### Values of maximum atomic spin moment and band gap on the k-point mesh in a set of crystals of three elements

For 10 crystals of three elements, the maximum atomic spin moment and band gap on the k-point mesh were calculated with r2SCAN using VASP, and the results are collected below. Lattice parameters and atomic positions were fixed at the values from a PBE+U relaxation. Zero stands for any gap under 0.1 eV. The mean atomic mass is not a calculated result but follows from the chemical formula.

\begin{tabular}{lrrrr}
\hline
crystal & structure & max. spin moment of an atom (μB) & gap on the k-point mesh (eV) & mean atomic mass (u) \\
\hline
SrCr2O4 & Pmn2\_1 & 2.85 & 2.7 & 36.52 \\
Cs6Cr2O7 & P2\_1/c & 1.80 & 1.6 & 67.56 \\
CrInF5 & Cmcm & 3.78 & 1.1 & 37.40 \\
K3VF7 & P4/mbm & 0.96 & 0.8 & 27.38 \\
Fe2SiO4 & Pnma & 3.64 & 0.5 & 29.11 \\
Y4Mn9O17 & P1 & 4.48 & 0.4 & 37.40 \\
Mn3Fe9O16 & Pmm2 & 4.41 & 0.0 & 32.98 \\
KFe2O3 & C2/m & 4.10 & 0.0 & 33.13 \\
NiAg3O3 & P4\_2/mnm & 0.00 & 0.0 & 61.47 \\
GaNi2O4 & spinel & 1.38 & 0.0 & 35.87 \\
\hline
\end{tabular}

Compared across the table, band gap on the k-point mesh and mean atomic mass follow no evident pattern. The mean band gap on the k-point mesh is 1.8 eV among the 3 crystals that contain chromium and 0.2 eV among the rest.